Calculated values of the formation energy, transverse speed of sound, elastic constant C33 and elastic constant C12 are reported for 14 crystals that contain tellurium. CP2K was used throughout, with PBEsol as the method.

| crystal | structure | formation energy (eV/atom) | transverse speed of sound (km/s) | C33 (GPa) | C12 (GPa) |
|---|---|---|---|---|---|
| GeSnTeSe | P4/mmm | −0.2046 | 2.4 | 151.70 | 54.17 |
| GePbTeSe | P4/mmm | −0.2034 | 2.1 | 148.07 | 52.09 |
| Zn4TeSeS2 | P3m1 | −0.6391 | 2.4 | 126.00 | 47.45 |
| SnPb4Te5 | I4/mmm | −0.3684 | 1.9 | 121.10 | 46.97 |
| Cd4TeSe2S | P3m1 | −0.5060 | 1.6 | 79.65 | 42.47 |
| Cd4HgTe5 | R3m | −0.4633 | 1.5 | 69.09 | 33.06 |
| HgCdTe2 | R3m | −0.2450 | 1.4 | 65.25 | 31.55 |
| Ba2CuTeSe6 | I4/m | −0.8382 | 1.6 | 60.51 | 68.24 |
| GePbTeS | R3m | −0.3260 | 1.9 | 54.34 | 25.56 |
| Ge4TeSe3 | R3m | −0.2394 | 2.3 | 52.52 | 25.50 |
| GeSnTeS | R3m | −0.2984 | 2.2 | 51.39 | 25.10 |
| Ge4Te3Se | R3m | −0.1644 | 2.2 | 49.93 | 21.01 |
| Ge7Te6Se | R3 | −0.2059 | 2.2 | 48.02 | 20.35 |
| LiZnPTe4 | I-4 | −0.2465 | 1.5 | 28.04 | 10.26 |

The elastic constant C12 ranges from 10.26 GPa for LiZnPTe4 to 68.24 GPa for Ba2CuTeSe6. On the whole, crystals with a higher elastic constant C12 are found to have a higher elastic constant C33. Contrary to this tendency, Ba2CuTeSe6 has a higher elastic constant C12 than SnPb4Te5 (68.24 GPa against 46.97 GPa), while its elastic constant C33 is lower (60.51 GPa against 121.10 GPa).